Listed are 12 crystals that contain gallium with their formation energy, density and volume per atom, each calculated with PBEsol in GPAW.

| crystal | structure | formation energy (eV/atom) | density (g/cm³) | volume per atom (Å³) |
|---|---|---|---|---|
| CsKGaAgCl6 | P4_2/mmc | -1.391 | 3.605 | 25.898 |
| Lu2GaInSe6 | P-6m2 | -0.988 | 6.366 | 26.299 |
| Zr2Ga | I4/mcm | -0.502 | 7.068 | 19.748 |
| GaAlAs2 | Ima2 | -0.367 | 4.450 | 22.998 |
| Ga3AsP2 | C222 | -0.354 | 4.479 | 21.382 |
| Ga2Cu2SeS3 | I4/mmm | -0.334 | 5.688 | 16.117 |
| Ga4Sb3As | P-43m | -0.160 | 5.500 | 27.136 |
| Nb3Ga | Cu3Au type | -0.151 | 8.656 | 16.711 |
| GaAsTeS2 | Imm2 | -0.135 | 4.241 | 26.341 |
| Ga6CuPt | P-6m2 | -0.134 | 8.374 | 16.780 |
| ZnGa4Au | Pmn2_1 | -0.096 | 8.630 | 17.358 |
| Be4GaRe | F-43m | -0.047 | 8.163 | 9.900 |

On the whole, the density falls as the volume per atom rises, though not in every case. A counterexample is Lu2GaInSe6, whose volume per atom of 26.299 Å³ is larger than the 21.382 Å³ of Ga3AsP2, while its density, 6.366 g/cm³, is higher than the 4.479 g/cm³ found for Ga3AsP2. With a mean atomic mass of 100.83 u against 57.67 u, the atoms of Lu2GaInSe6 are heavier than those of Ga3AsP2, and this more than offsets the larger volume per atom, making Lu2GaInSe6 the denser crystal. Ga4Sb3As and CsKGaAgCl6 form another exception. Although the volume per atom of Ga4Sb3As is larger (27.136 Å³ against 25.898 Å³), its density is higher (5.500 g/cm³ against 3.605 g/cm³). Although Ga4Sb3As has the larger volume per atom, it is the denser of the two, since its mean atomic mass of 89.89 u exceeds the 56.23 u of CsKGaAgCl6. The heavier atoms outweigh the extra room they occupy. At the extremes of density stand Nb3Ga with 8.656 g/cm³ and CsKGaAgCl6 with 3.605 g/cm³.

These calculations say nothing about whether all the crystals can be made. Some of them exist only on paper.